Calculations with PBE in the unnamed code gave the shear modulus, Debye temperature and Poisson's ratio shown here for 11 crystals that contain oxygen.

| crystal | structure | shear modulus (GPa) | elastic Debye temperature (K) | Poisson's ratio |
|---|---|---|---|---|
| Ti2Pb2SO5 | Amm2 | 22 | 246.3 | 0.3336 |
| NaLiNb2O6 | R3 | 35 | 413.2 | 0.3044 |
| SrMn2O4 | I4_1/a | 41 | 413.7 | 0.3294 |
| ZnGeO3 | C2/m | 51 | 452.9 | 0.3374 |
| BaPbO3 | cubic perovskite | 60 | 356.5 | 0.2488 |
| GaIn3O6 | R-3 | 60 | 428.1 | 0.2901 |
| Zr2GeSnO8 | I-42m | 61 | 468.5 | 0.3525 |
| Lu2O3 | R-3 | 70 | 377.2 | 0.2578 |
| Sc2Si2O7 | C2/m | 72 | 681.1 | 0.3030 |
| Mg3ZnO4 | P2/m | 99 | 742.0 | 0.2329 |
| HfO2 | Pca2_1 | 105 | 471.7 | 0.2736 |

A higher shear modulus mostly goes with a higher Debye temperature in this set. Against the trend, Lu2O3, although its shear modulus (70 GPa) is higher than that of ZnGeO3 (51 GPa), has a Debye temperature of 377.2 K, which is lower than the 452.9 K of ZnGeO3. Likewise, BaPbO3 has a higher shear modulus than SrMn2O4 (60 GPa and 41 GPa), but a lower Debye temperature (356.5 K and 413.7 K). Ti2Pb2SO5 has the lowest Debye temperature in the table, at 246.3 K. The highest Debye temperature, 742.0 K, is found for Mg3ZnO4.